Density and lattice parameter c across a set of crystals of the CdI2 type

For 10 crystals of the CdI2 type, we collect here the density and lattice parameter c as calculated with LDA using Quantum ESPRESSO. The volumes calculated with LDA tend to be slightly smaller than measured values, so the densities are slightly overestimated.

| crystal | density (g/cm³) | c (Å) |
|---|---|---|
| Cu2Au | 13.645 | 6.19 |
| PtO2 | 11.422 | 3.94 |
| PtTe2 | 10.471 | 5.06 |
| PtSe2 | 10.195 | 4.74 |
| Ag2F | 9.549 | 5.68 |
| HfO2 | 8.706 | 4.53 |
| PtS2 | 8.696 | 4.51 |
| Nb2C | 8.068 | 4.91 |
| HfSe2 | 8.039 | 5.97 |
| Ge2O | 6.491 | 5.75 |

Knowing the density of a crystal here tells us little about its lattice parameter c. Taken as a group, the 4 crystals that contain platinum show a mean lattice parameter c of 4.56 Å. For the remaining crystals the mean is 5.50 Å. The lattice parameter c spans from 3.94 Å for PtO2 up to 6.19 Å for Cu2Au.